Calculations with LDA in PySCF gave the band gaps of 10 crystals that contain sulfur. These values are collected in the table. Before these calculations, the structures had been relaxed with PBE. Mean atomic mass depends only on the formula. It is not a result of the calculations.

| crystal | mean atomic mass (u) | band gap (eV) |
|---|---|---|
| CuSeS (Pca2_1) | 58 | 0.000 |
| CdS (NiAs type) | 72 | 0.179 |
| KAg2SbS4 (I-42m) | 63 | 0.329 |
| NdS (rock salt) | 88 | 0.000 |
| PdS (NiAs type) | 69 | 0.000 |
| PbAs2S4 (Pnma) | 69 | 0.685 |
| Na2S (P6_3/mmc) | 26 | 1.427 |
| KAg2PS4 (I-42m) | 52 | 0.943 |
| Na2S (antifluorite) | 26 | 2.158 |
| Sn4Se5S3 (Cm) | 80 | 0.252 |

Where the mean atomic mass is higher, the band gap is mostly smaller. Sn4Se5S3 is an exception. Its mean atomic mass is higher than that of CuSeS, 80 u against 58 u. Yet its band gap is larger, 0.252 eV against 0.000 eV.

LDA usually gives band gaps below the measured values.